**Mean nearest-neighbour distance and density of crystals that contain lutetium from calculation**

The table below lists the mean nearest-neighbour distance and density of 12 crystals that contain lutetium, calculated at the PET-OMat-S level with UPET 0.3.1. The mean atomic mass is not a calculated result but follows directly from the chemical formula.

| crystal | structure | mean nearest-neighbour distance (Å) | mean atomic mass (u) | density (g/cm³) |
|---|---|---|---|---|
| Lu3N2 | R-3m | 2.337 | 111 | 10.940 |
| Lu6CdAu | Pm-3 | 3.037 | 170 | 10.820 |
| LuPdSb | half-Heusler | 2.823 | 134 | 9.665 |
| Lu2SiO5 | P2_1/c | 1.846 | 57 | 7.699 |
| Lu2Fe3Si5 | Ibam | 2.409 | 66 | 7.621 |
| NaLuO2 | I4_1/amd | 2.237 | 57 | 7.407 |
| Lu2S3 | Pnma | 2.715 | 89 | 7.281 |
| LuS2 | P4/nmm | 2.745 | 80 | 7.073 |
| LuSi2 | P6/mmm | 2.581 | 77 | 7.011 |
| LuAsO4 | I4_1/amd | 1.809 | 52 | 6.764 |
| LuFe4P12 | Im-3 | 2.277 | 45 | 5.462 |
| NaLuS2 | R-3m | 2.751 | 66 | 4.956 |

Across the table, the mean atomic mass generally follows the mean nearest-neighbour distance: where the mean nearest-neighbour distance is larger, the mean atomic mass is usually higher too. This trend does not hold for every pair, however. Of NaLuS2 and Lu3N2, NaLuS2 has the larger mean nearest-neighbour distance (2.751 Å against 2.337 Å), yet its mean atomic mass (66 u) is lower than that of Lu3N2 (111 u).